**Crystals of four elements and their elastic constant C11 and shear modulus**

Here we collect the elastic constant C11 and shear modulus of 14 crystals of four elements. The values come from calculations with MACE-MPA-0, run in MACE 0.3.16. The mean atomic mass is not a calculated result. It follows from the formula.

\begin{tabular}{lrrrr}
\hline
crystal & structure & C11 (GPa) & mean atomic mass (u) & shear modulus (GPa) \\
\hline
TiTa2VC4 & P4/mmm & 697.9 & 64 & 214.87 \\
Co3Ni3WMo & P-6m2 & 398.2 & 79 & 112.45 \\
Ca2TaAlO6 & P4/mmm & 369.1 & 38 & 97.06 \\
NbAlWC & P6\_3mc & 318.9 & 79 & 96.98 \\
ZrZn2SiO6 & R3 & 370.6 & 35 & 88.20 \\
ScAl2GaN4 & P-42m & 230.0 & 28 & 84.43 \\
Sr2SnPbO6 & P4/mmm & 217.2 & 60 & 70.55 \\
VIrRuGe & P4mm & 351.1 & 104 & 68.36 \\
AlGaIn2O4 & P-3m1 & 243.3 & 49 & 64.67 \\
FeCo4CuS8 & F-43m & 220.8 & 44 & 57.60 \\
AlCdCoRu & P4mm & 159.0 & 75 & 55.21 \\
Nb3SnPb2O9 & P4/mmm & 281.4 & 64 & 47.73 \\
RbSn2As3O12 & R-3 & 77.1 & 41 & 35.80 \\
SrCdSnH2 & P3m1 & 83.7 & 64 & 21.15 \\
\hline
\end{tabular}

TiTa2VC4 has the highest elastic constant C11 in the table, 697.9 GPa. RbSn2As3O12 has the lowest, 77.1 GPa. The elastic constant C11 tends to follow the shear modulus. When the shear modulus is higher, the elastic constant C11 is mostly higher.

Sr2SnPbO6 and Nb3SnPb2O9 break the pattern. The shear modulus is 70.55 GPa for Sr2SnPbO6 and 47.73 GPa for Nb3SnPb2O9. The elastic constant C11 is 217.2 GPa for Sr2SnPbO6 and 281.4 GPa for Nb3SnPb2O9, so that of Sr2SnPbO6 is lower. Among these crystals, 4 contain tin. Their mean elastic constant C11 is 164.8 GPa. For the rest it is 335.9 GPa.